Computed band gaps, crystals that contain gallium

The table lists band gaps for 8 crystals that contain gallium, calculated with HSE06@PBE in GPAW 26.7.0. Before these runs, all structures were relaxed using PBE. Mean atomic mass comes from the formula alone, not from the calculations.

```
crystal	mean atomic mass (u)	band gap (eV)
Ga5InAsP5 (P3m1)	57.77	1.50
AlGaBAs3 (C222_1)	55.38	1.71
GaInBN3 (P3m1)	39.56	1.81
Al2Ga2As3P (Fmm2)	56.14	1.81
Al2GaInAsP3 (Pmm2)	50.79	2.08
Al4GaInN6 (Pm)	31.38	3.21
AlGaCdS4 (P2)	48.19	3.40
Ga2O3 (R-3c)	37.49	3.97
```

In most cases a larger band gap comes with a lower mean atomic mass. The comparison between Al2GaInAsP3 and GaInBN3 breaks the pattern. The band gap is 2.08 eV for Al2GaInAsP3 and 1.81 eV for GaInBN3, but the mean atomic mass of Al2GaInAsP3, 50.79 u, is higher than the 39.56 u found for GaInBN3. Ga2O3 has the largest band gap (3.97 eV), Ga5InAsP5 the smallest (1.50 eV). Crystals that contain arsenic, 4 in all, show a mean band gap of 1.77 eV. For the others the mean is 3.10 eV.